The table below collects the formation energy and minimum direct gap for 7 crystals of space group Cccm, computed with PBEsol in VASP. Unlike the other columns, the mean atomic mass follows from the formula alone.

| crystal | mean atomic mass (u) | formation energy (eV/atom) | minimum direct gap (eV) |
|---|---|---|---|
| SrGa2Te4 | 105.4 | -0.7177 | 0.4 |
| ZnGa2S4 | 47.6 | -0.4612 | 0.5 |
| Ga2PbTe4 | 122.4 | -0.2986 | 0.7 |
| Ga2CdS4 | 54.3 | -0.5596 | 1.0 |
| MgGa2S4 | 41.7 | -0.8135 | 2.3 |
| CaGa2S4 | 44.0 | -1.1462 | 2.6 |
| SrGa2S4 | 50.8 | -1.1937 | 2.6 |

There's a trend here: go to a larger minimum direct gap and the formation energy tends to be lower. Take Ga2PbTe4 and SrGa2Te4, though. The minimum direct gap of Ga2PbTe4 is larger, 0.7 eV to 0.4 eV, but its formation energy, at -0.2986 eV/atom, is higher than the -0.7177 eV/atom of SrGa2Te4.